Table of outward shift of the neighbours, maximum shift of a host atom and defect formation energy for point defects in crystals that contain nitrogen

Below you will find 8 point defects in crystals that contain nitrogen, each with its outward shift of the neighbours, maximum shift of a host atom and defect formation energy as calculated in MACE 0.3.16 with MACE-MPA-0.

| crystal | crystal structure | defect | mean outward shift of neighbours (Å) | max. shift of a host atom (Å) | defect formation energy (eV) |
|---|---|---|---|---|---|
| HfTiCN | R3m | Hf-on-Ti antisite, cell of 28 atoms | 0.04 | 0.0 | -0.2 |
| Al2Ga3InN6 | Cm | Al-on-Ga antisite (site 1 of 3), cell of 24 atoms | -0.05 | 0.1 | -1.7 |
| HfNb3N4 | P-6m2 | N vacancy (next to 6 Nb), cell of 31 atoms | -0.02 | 0.1 | 1.9 |
| Zr4CN3 | Pmmm | N vacancy (site 1 of 2), cell of 31 atoms | 0.06 | 0.1 | 3.2 |
| TaWN2 | Imm2 | W vacancy, cell of 31 atoms | 0.04 | 0.1 | -0.2 |
| Zr4HfN5 | I4/m | Zr vacancy, cell of 29 atoms | 0.07 | 0.1 | 2.6 |
| Si3N4 | P31c | Si-on-N antisite (site 4 of 4), cell of 28 atoms | 0.10 | 0.1 | 4.2 |
| Al7GaN8 | Pmm2 | Al vacancy (site 4 of 5), cell of 31 atoms | 0.47 | 0.8 | 8.3 |

The defect formation energy is highest for the Al vacancy in Al7GaN8 (8.3 eV) and lowest for the Al-on-Ga antisite in Al2Ga3InN6 (-1.7 eV). As a rough guide, the crystals whose defect formation energy is higher are mostly also the ones whose outward shift of the neighbours is larger. The tendency does not hold for the N vacancy in HfNb3N4 and the Hf-on-Ti antisite in HfTiCN. Although the N vacancy in HfNb3N4 has a higher defect formation energy (1.9 eV against -0.2 eV), its outward shift of the neighbours (-0.02 Å) is smaller than that of the Hf-on-Ti antisite in HfTiCN (0.04 Å). Each defect is neutral, and its energy is counted relative to the pure elements for any atoms added or removed.